Below are the Poisson's ratio, Young's modulus and transverse speed of sound of 16 crystals of space group R-3m. They were calculated, not measured. The method was PET-OMat-S, and the program was UPET.

```
crystal    Poisson's ratio  Young's modulus (GPa)  transverse speed of sound (km/s)
VMoC2               0.2371                 454.31                               5.0
Al4InN5             0.2122                 377.72                               5.4
CrW4                0.3001                 329.88                               2.7
Zr3TaN4             0.2975                 313.83                               3.7
ZrV4N5              0.3108                 302.45                               4.2
MgCoO2              0.2140                 248.62                               4.6
Co2Ni3O5            0.3004                 212.62                               3.6
Zr5HfN8             0.3265                 203.76                               3.4
YbMnO2              0.3154                 121.43                               2.3
In2Co3Te2           0.2639                 100.62                               2.2
AlPt                0.3973                 100.43                               1.7
NiRu3Si8            0.4145                  80.42                               2.3
La2BiSb             0.2814                  62.40                               1.9
In2TeN              0.3794                  54.19                               1.6
HgPSe2              0.3913                  37.92                               1.4
KN3                 0.3642                  13.35                               1.8
```

No crystal in the table exceeds the Young's modulus of VMoC2, which is 454.31 GPa. None falls below that of KN3, which is 13.35 GPa. In most pairs of crystals, the one with the higher Young's modulus also has the higher transverse speed of sound. Compare CrW4 with MgCoO2. CrW4 has the higher Young's modulus of the two, 329.88 GPa against 248.62 GPa. Its transverse speed of sound is still lower, 2.7 km/s against 4.6 km/s. This pair is an exception.